Calculated maximum atomic spin moments of crystals of three elements

We calculated the maximum atomic spin moments of 7 crystals of three elements with TPSS in Quantum ESPRESSO 7.5 and list the results below. The calculations rest on structures relaxed earlier with r2SCAN. The column of mean atomic mass is fixed by the composition and does not depend on the calculations.

```
crystal	structure	mean atomic mass (u)	max. spin moment of an atom (μB)
Cs3MnBr5	I4/mcm	94.8	4.29
Cs3CoBr5	I4/mcm	95.2	2.43
TiMnO3	R3c	30.2	4.01
CsNiCl3	P6_3/mmc	59.6	1.51
TiFeO3	R3c	30.3	3.46
HfVO4	P-4m2	48.9	0.88
TiVO3	R3c	29.4	1.85
```

No consistent trend links the maximum atomic spin moment to the mean atomic mass here.